The table lists the minimum direct gap and mean nearest-neighbour distance of 15 films that contain fluorine. All values were calculated with PBE in VASP.

| crystal | crystal structure | film | minimum direct gap (eV) | mean nearest-neighbour distance (Å) |
|---|---|---|---|---|
| KCaCO3F(11-20) | P-6m2 | 10.3 Å | 4.0 | 1.7883 |
| CsLaNF(11-20) | R3m | 3.9 Å | 1.0 | 2.4297 |
| CdF2(111) | fluorite | 9.5 Å | 3.4 | 2.3792 |
| PbF2(111) | fluorite | 13.8 Å | 4.4 | 2.5075 |
| Rb2SnF6(10-10) | P-3m1 | 21.4 Å | 5.2 | 2.2234 |
| ZnF2(001) | rutile | 6.3 Å | 3.9 | 1.9483 |
| NaBiF4(11-20) | R-3m | 8.2 Å | 4.3 | 2.2625 |
| BaSrCl2F2(110) | Imma | 4.3 Å | 5.6 | 2.6163 |
| LaOF(110) | half-Heusler | 10.2 Å | 3.8 | 2.4053 |
| CaZnF4(001) | I4_1/a | 8.4 Å | 5.0 | 2.0055 |
| NaYF4(11-20) | R-3m | 3.9 Å | 6.6 | 2.1750 |
| SrCa2Br2F4(110) | – | 10 Å, Br at the surface | 4.3 | 2.5183 |
| CaCdF4(100) | Pmmn | 5.8 Å | 3.6 | 2.3173 |
| MgF2(001) | rutile | 10.8 Å | 6.0 | 1.9529 |
| Ca2BrF3(010) | – | 8 Å, Br at the surface | 2.4 | 2.3719 |

Knowing the minimum direct gap of a crystal here does not help predict its mean nearest-neighbour distance. The minimum direct gap is largest for NaYF4(11-20) and smallest for CsLaNF(11-20). The values are 6.6 eV and 1.0 eV.